Calculated values (r2SCAN, VASP) of the change in volume per atom, maximum gap near the Fermi level and distance to the site's neighbours for 11 point defects in crystals that contain sulfur follow.

| crystal | crystal structure | defect | change in volume (%) | max. gap near the Fermi level (eV) | mean distance to neighbours (Å) |
|---|---|---|---|---|---|
| Cd3SeS2 | Cmc2_1 | 5.56% Al | −0.358 | 1.43 | 2.36 |
| ZnS | zinc blende | 12.5% P | 0.184 | 2.32 | 2.30 |
| Sr2MgSO6 | Fm-3m | Cu-doped, cell of 40 atoms | 0.505 | 2.51 | 2.09 |
| Mg3Zn5S8 | Pm | Al-doped, cell of 32 atoms | 0.852 | 2.89 | 2.30 |
| Zn2SeS | P6_3mc | Al-doped, cell of 32 atoms | 1.054 | 2.02 | 2.38 |
| CdZnS2 | P3m1 | Al-doped, cell of 36 atoms | 1.149 | 1.83 | 2.31 |
| ZnCd2SeS2 | Imm2 | Al-doped, cell of 30 atoms | 1.349 | 1.59 | 2.35 |
| CdS | rock salt | 12.5% Sb | 2.272 | 0.25 | 2.75 |
| BPS4 | I-4 | Si-doped, cell of 30 atoms | 2.794 | 2.55 | 2.12 |
| KYS2 | R-3m | 25% As | 3.078 | 0.63 | 2.98 |
| Pb7SeS6 | R-3m | 16.7% Br | 4.290 | 0.22 | 3.33 |

Maximum gap near the Fermi level and distance to the site's neighbours tend to move in opposite directions in this table. Al-doped Mg3Zn5S8 and Cu-doped Sr2MgSO6 do not fit. The maximum gap near the Fermi level is larger for Al-doped Mg3Zn5S8 (2.89 eV against 2.51 eV), while the distance to the site's neighbours of Al-doped Mg3Zn5S8 is larger (2.30 Å against 2.09 Å). Of all entries, Pb7SeS6 with 16.7% Br has the largest distance to the site's neighbours, at 3.33 Å, and Cu-doped Sr2MgSO6 the smallest, at 2.09 Å.